Films that contain manganese: maximum atomic spin moment and density of states near the Fermi level

This file covers 10 films that contain manganese. Their maximum atomic spin moment and density of states near the Fermi level are results of calculations with LDA in VASP, not measured values.

| crystal | crystal structure | film | max. spin moment of an atom (μB) | DOS within 0.2 eV of the Fermi level (states/eV per atom) |
|---|---|---|---|---|
| MnFe2Si(110) | Heusler | 5.8 Å | 2.146 | 1.160 |
| MnRh(110) | CsCl type | 8.4 Å | 3.460 | 1.153 |
| Mn3P2Te(100) | – | 8 Å, Te at the surface | 2.336 | 0.927 |
| Mn3SeS2(010) | Immm | 7.3 Å | 3.659 | 0.922 |
| MnCrGa2(110) | Heusler | 6.2 Å | 2.517 | 0.897 |
| MnS(110) | rock salt | 10.1 Å | 3.231 | 0.879 |
| MnNiS2(10-10) | R-3m | 3.8 Å | 2.211 | 0.744 |
| MnGe(001) | P2_13 | 9.2 Å | 2.556 | 0.710 |
| MnRhP4(110) | P2/m | 9.7 Å | 0.401 | 0.545 |
| Mg2MnZn3S6(110) | – | 7 Å, Mg at the surface | 3.895 | 0.200 |

These data do not suggest a clear dependence of the density of states near the Fermi level on the maximum atomic spin moment. Values of the density of states near the Fermi level lie between 0.200 states/eV per atom, for Mg2MnZn3S6(110), and 1.160 states/eV per atom, for MnFe2Si(110).